We start with 11 crystals that contain sulfur. Their densities of states near the Fermi level were calculated with LDA in PySCF 2.15.1, and the table shows the results. The structures themselves come from an earlier relaxation with r2SCAN+D3(BJ), not from the method used for the properties. The mean atomic mass, by contrast, is not a result of the calculations. It can be found from the formula.

| crystal | structure | mean atomic mass (u) | DOS within 0.2 eV of the Fermi level (states/eV per atom) |
|---|---|---|---|
| NbMoS4 | Cm | 53 | 0.51 |
| AsS | wurtzite | 53 | 0.76 |
| Nb2WS6 | P-6m2 | 62 | 0.57 |
| NbWS4 | Cm | 67 | 0.46 |
| InS | rock salt | 73 | 0.48 |
| TaSnSeS3 | Pm | 79 | 0.37 |
| TaS2 | CdI2 type | 82 | 0.47 |
| TaWS4 | P-6m2 | 82 | 0.39 |
| NbTeS | P-6m2 | 84 | 1.08 |
| Hf2SnTeS5 | P3m1 | 85 | 0.14 |
| ReTeS | P-6m2 | 115 | 0.83 |

The density of states near the Fermi level ranges from 0.14 states/eV per atom for Hf2SnTeS5 up to 1.08 states/eV per atom for NbTeS. The density of states near the Fermi level and the mean atomic mass seem to vary independently in this set of crystals, with no clear pattern linking them.